This table brings together 7 films with (100) faces and reports their electron affinity, ionisation energy and surface energy, which we compute with PBEsol in GPAW.

```
crystal        crystal structure    film  electron affinity (eV)  ionisation energy (eV)  surface energy (J/m²)
Cs2LiVS4(100)               Fddd   7.3 Å                   3.850                    3.87                    0.8
MgCd2S3(100)              Pmn2_1   6.1 Å                   3.823                    6.00                    0.5
IrSbTe(100)               Pca2_1   9.6 Å                   4.712                    4.77                    1.2
RbLiS(100)                P4/nmm   6.5 Å                   1.942                    3.96                    0.4
ZrTiO4(100)                   C2   7.3 Å                   4.487                    7.62                    1.0
YMnO3(100)                  Pnma   8.4 Å                   3.941                    4.07                    1.1
ZnCdO2(100)               Pmn2_1  10.2 Å                   5.153                    5.83                    0.8
```

At the top of the range in surface energy stands IrSbTe(100) with 1.2 J/m². At the bottom stands RbLiS(100) with 0.4 J/m². The table shows a tendency for the surface energy to increase along with the electron affinity. One exception involves ZnCdO2(100) and YMnO3(100). Although ZnCdO2(100) has the larger electron affinity, with 5.153 eV against 3.941 eV, its surface energy of 0.8 J/m² is lower than that of YMnO3(100), 1.1 J/m². Averaged over the 3 crystals that contain sulfur, the surface energy comes to 0.6 J/m², compared with 1.0 J/m² for the rest.